**Effective hole mass, volume per atom and maximum zone-centre phonon frequency without LO shift for a set of crystals that contain indium: calculated values**

The table below lists the effective hole mass, volume per atom and maximum zone-centre phonon frequency without LO shift of 8 crystals that contain indium, calculated with PBEsol in VASP.

| crystal | structure | hole mass (mₑ) | volume per atom (Å³) | max. phonon at Γ, no LO shift (cm⁻¹) |
|---|---|---|---|---|
| Ga2In3P5 | Imm2 | 0.15 | 23.14 | 361 |
| SrLiIn3P4 | P-43m | 0.17 | 25.83 | 403 |
| ScInS3 | P6_3/mmc | 0.26 | 22.70 | 412 |
| AlIn2N3 | Cmc2_1 | 0.29 | 13.56 | 683 |
| Ga2InB2N5 | I-4m2 | 0.46 | 9.56 | 976 |
| ScAlInN3 | Imm2 | 0.52 | 10.78 | 600 |
| Lu2GaInO6 | P-6m2 | 1.12 | 12.61 | 686 |
| LiInO2 | P4_12_12 | 1.17 | 13.47 | 622 |

At the two ends of the range in volume per atom are Ga2InB2N5, with 9.56 Å³, and SrLiIn3P4, with 25.83 Å³. Crystals with a higher maximum zone-centre phonon frequency without LO shift tend to have a smaller volume per atom, although the relation is not strict. One departure from the trend concerns AlIn2N3 and ScAlInN3. With a maximum zone-centre phonon frequency without LO shift of 683 cm⁻¹, AlIn2N3 lies above ScAlInN3 at 600 cm⁻¹, but its volume per atom, 13.56 Å³, is larger than that of ScAlInN3, 10.78 Å³. Averaged over the 3 crystals that contain nitrogen, the volume per atom is 11.30 Å³. For the others, the average is 19.55 Å³.